# Point defects in crystals that contain tin: calculated maximum gap near the Fermi level and maximum atomic spin moment

Calculations with VASP at the r2SCAN+D3(BJ) level supply the maximum gap near the Fermi level and maximum atomic spin moment of the 8 point defects in crystals that contain tin assembled in the table.

| crystal | crystal structure | defect | max. gap near the Fermi level (eV) | max. spin moment of an atom (μB) |
|---|---|---|---|---|
| ZnSn3O4 | I4mm | Ga-doped, cell of 32 atoms | 0.6 | 0.29 |
| Sn4Se7S | P3m1 | Sb-doped, cell of 36 atoms | 0.2 | 0.19 |
| Sn2SeS3 | Cm | 8.33% As | 0.7 | 0.25 |
| PtSnSe2S2 | P2/m | Nb-doped, cell of 24 atoms | 0.3 | 0.65 |
| MgSnO2 | Cm | F-doped, cell of 32 atoms | 1.1 | 0.03 |
| SnS2 | R-3m | Ir-doped, cell of 36 atoms | 1.2 | 0.43 |
| SnSeS | P2_1/m | P-doped, cell of 24 atoms | 0.5 | 0.28 |
| TiSnSe2S2 | P3m1 | Se vacancy (next to 3 Ti), cell of 23 atoms | 0.3 | 0.59 |

- At one end of the range of maximum gaps near the Fermi level stands Ir-doped SnS2 with 1.2 eV, at the other Sb-doped Sn4Se7S with 0.2 eV.
- The maximum gaps near the Fermi level do not follow the maximum atomic spin moments in any recognisable way across these crystals.
- Averaged over the 5 crystals that contain selenium, the maximum gap near the Fermi level is 0.4 eV, while the other crystals average 1.0 eV.